Listed here are 9 crystals with the cubic perovskite structure together with their band gap, lattice parameter a, density and formation energy. The calculations used PW91 as implemented in SIESTA.

```
crystal,band gap (eV),a (Å),density (g/cm³),formation energy (eV/atom)
KTaO3,2.0,4.018,6.86,-2.8841
BaTiO3,1.7,4.019,5.96,-3.3031
LaScO3,2.8,4.066,5.73,-3.5836
CsGeCl3,1.0,5.342,3.40,-1.5733
CsHgCl3,0.0,5.383,4.68,-1.4744
CsCdBr3,0.5,5.628,4.52,-1.4671
CsHgBr3,0.0,5.687,5.17,-1.2928
CsPbCl3,2.2,5.724,3.95,-1.7369
CsCaBr3,4.5,5.766,3.58,-2.2528
```

As a rule, the entries with a larger lattice parameter a are those with a lower density. The trend does not hold for CsHgBr3 and CsGeCl3. Although the lattice parameter a of CsHgBr3 is larger (5.687 Å versus 5.342 Å), its density is higher (5.17 g/cm³ versus 3.40 g/cm³).